**Calculated Fermi velocity and density of states near the Fermi level of crystals that contain rhodium**

For 13 crystals that contain rhodium we compute the Fermi velocity and density of states near the Fermi level with PW91 in FLEUR MaX-R8.1. The table gives the values. The structures come from a prior relaxation with PBE. The mean atomic mass does not come from the calculations. It follows from the formula.

| crystal | structure | mean atomic mass (u) | mean Fermi velocity (×10⁵ m/s) | DOS within 0.2 eV of the Fermi level (states/eV per atom) |
|---|---|---|---|---|
| FeNi2Rh | P3m1 | 69.04 | 2.088 | 1.545 |
| Co2Rh | CdI2 type | 73.59 | 3.144 | 1.263 |
| Co3Rh | R-3m | 69.93 | 2.925 | 1.245 |
| Rh2Ir | CdI2 type | 132.68 | 5.183 | 1.230 |
| CoRh | WC type | 80.92 | 3.471 | 1.161 |
| RhRu3 | R-3m | 101.53 | 5.491 | 1.090 |
| Cu2Rh | I4/mmm | 76.67 | 3.177 | 1.075 |
| RhRu2 | CdI2 type | 101.68 | 5.192 | 1.061 |
| HfRh3 | Cu3Au type | 121.81 | 4.230 | 0.903 |
| Cu3Rh | R-3m | 73.39 | 4.191 | 0.690 |
| AuRhSn2 | P-3m1 | 134.32 | 7.751 | 0.474 |
| ZnRhIrGe | F-43m | 108.28 | 3.635 | 0.454 |
| Al2RhIr | Heusler | 87.27 | 4.405 | 0.328 |

AuRhSn2 has the highest Fermi velocity in the table (7.751 ×10⁵ m/s), and FeNi2Rh has the lowest Fermi velocity (2.088 ×10⁵ m/s). The Fermi velocity and the mean atomic mass tend to move together: where the Fermi velocity is higher, the mean atomic mass is usually higher too. RhRu3 departs from this tendency. Its Fermi velocity is higher than that of HfRh3 (5.491 ×10⁵ m/s against 4.230 ×10⁵ m/s), but its mean atomic mass is lower (101.53 u against 121.81 u). Al2RhIr and ZnRhIrGe contradict the tendency too. The Fermi velocity is 4.405 ×10⁵ m/s for Al2RhIr and 3.635 ×10⁵ m/s for ZnRhIrGe, so Al2RhIr has the higher Fermi velocity, yet the mean atomic mass of Al2RhIr, at 87.27 u, is lower than the value of 108.28 u for ZnRhIrGe. HfRh3 and Cu3Rh have nearly the same Fermi velocity (4.230 ×10⁵ m/s and 4.191 ×10⁵ m/s), but clearly different values of the mean atomic mass (121.81 u and 73.39 u).